**Table of mean nearest-neighbour distance and electron affinity for films with (11-20) faces**

The table covers 14 films with (11-20) faces. Their mean nearest-neighbour distance and electron affinity were obtained from calculations with r2SCAN in the unnamed plane-wave code.

```
crystal          crystal structure                   film  mean nearest-neighbour distance (Å)  electron affinity (eV)
KYF4(11-20)                      –  8 Å, K at the surface                                2.252                   0.755
MgO(11-20)                wurtzite                  5.0 Å                                1.918                   2.196
Mg3N2(11-20)                  R-3c                  5.4 Å                                2.017                   2.374
Sc3AlN4(11-20)                R-3m                  4.6 Å                                2.054                   3.178
ZnSe(11-20)               wurtzite                  8.0 Å                                2.394                   3.447
LuGaO3(11-20)                  R3c                  8.1 Å                                1.935                   3.557
ZnInAsTe(11-20)                R3m                  8.6 Å                                2.523                   3.881
GaAlAs2(11-20)                P3m1                 12.0 Å                                2.429                   3.929
GaBSb2(11-20)                  R3m                  6.0 Å                                2.240                   4.077
Hg5Te2S3(11-20)                R3m                  6.6 Å                                2.565                   4.356
BaSb2O6(11-20)               P-31m                 10.8 Å                                2.029                   4.362
In5P3N2(11-20)                 R3m                  5.8 Å                                2.278                   4.479
GaInN2(11-20)                 R-3m                  9.4 Å                                2.023                   4.763
SiC2(11-20)                   P3m1                  4.4 Å                                1.636                   4.931
```

In this set, knowing the electron affinity gives no useful indication of the mean nearest-neighbour distance. In the table, KYF4(11-20) has the smallest electron affinity, 0.755 eV, and SiC2(11-20) the largest, 4.931 eV.